# Crystals of space group Immm, calculated formation energy, band gap and electronic permittivity

The table below lists the formation energy, band gap and electronic permittivity of 10 crystals of space group Immm, all calculated with r2SCAN in the unnamed code.

| crystal | formation energy (eV/atom) | band gap (eV) | electronic relative permittivity |
|---|---|---|---|
| Ca3MgC8 | -0.0355 | 2.23 | 3.6 |
| KAg2Cl3 | -1.1476 | 2.20 | 3.5 |
| SrZn2O3 | -2.0604 | 1.87 | 4.1 |
| Ba2SrCaO8 | -2.0136 | 3.15 | 3.3 |
| Ti3SnO8 | -2.9294 | 2.21 | 6.1 |
| GeSn3O8 | -1.8220 | 1.77 | 4.1 |
| YGa2N3 | -0.6626 | 1.36 | 8.5 |
| CaMg3C8 | 0.1662 | 2.39 | 3.8 |
| Ba3SrO8 | -2.0748 | 2.88 | 3.3 |
| Mg2SnS3 | -1.1802 | 1.27 | 9.4 |

There is a general tendency in the table for a larger band gap to go with a lower electronic permittivity, although it does not hold for every pair. Compare CaMg3C8 and KAg2Cl3. Although CaMg3C8 has the larger band gap (2.39 eV, with 2.20 eV for KAg2Cl3), its electronic permittivity is higher, at 3.8 against 3.5. Nearly matching band gap values, 2.20 eV for KAg2Cl3 and 2.21 eV for Ti3SnO8, sit alongside a clear difference in electronic permittivity, 3.5 against 6.1.